Listed here are mean nearest-neighbour distance and density for 10 crystals of space group I4/mmm. The values were obtained from calculations with MS0 in VASP 6.6.1. The mean atomic mass was obtained from the formula, not from the calculations.

```
crystal   mean atomic mass (u)  mean nearest-neighbour distance (Å)  density (g/cm³)
LaPt2Si2                117.05                               2.6109           10.837
InSe                     96.90                               2.6458            6.434
TaAl5Pt2                 88.25                               2.6772            9.759
Hf2N2O                   80.20                               2.0106            7.821
NbAl5Pt2                 77.25                               2.6019            8.440
HfCu2Si2                 72.35                               2.3947            8.705
HfCo2Si2                 70.51                               2.3407            9.059
HfNi2Si2                 70.41                               2.3637            8.855
Zr2N2O                   45.29                               2.0378            4.243
P2SeO2                   34.58                               2.1904            4.574
```

The largest mean nearest-neighbour distance in the table is found for TaAl5Pt2 (2.6772 Å), the smallest for Hf2N2O (2.0106 Å). Crystals with a higher mean atomic mass mostly have a larger mean nearest-neighbour distance as well. An exception is seen for Hf2N2O and HfNi2Si2: Hf2N2O has the higher mean atomic mass of the two (80.20 u against 70.41 u), yet its mean nearest-neighbour distance is smaller (2.0106 Å against 2.3637 Å).